Table of surface energy, band gap and work function for films with (11-20) faces

For 6 films with (11-20) faces, the table gives the surface energy, band gap and work function as calculated with PBE in PySCF.

| crystal | crystal structure | film | surface energy (J/m²) | band gap (eV) | work function (eV) |
|---|---|---|---|---|---|
| NbN(11-20) | WC type | 5.9 Å | 2.88 | 0.000 | 4.1 |
| Ge2Sn3C(11-20) | P3m1 | 6.2 Å | 0.28 | 0.000 | 4.2 |
| Pb2TeSe(11-20) | R-3m | 6.8 Å | 0.46 | 0.000 | 4.4 |
| MoN(11-20) | WC type | 7.2 Å | 2.01 | 0.000 | 4.5 |
| InAgAu3(11-20) | P3m1 | 9.2 Å | 0.59 | 0.000 | 4.6 |
| MoP(11-20) | WC type | 4.9 Å | 2.25 | 0.000 | 4.9 |

The surface energy is highest for NbN(11-20) and lowest for Ge2Sn3C(11-20): 2.88 J/m² against 0.28 J/m². Here the work function gives no clear guide to the surface energy.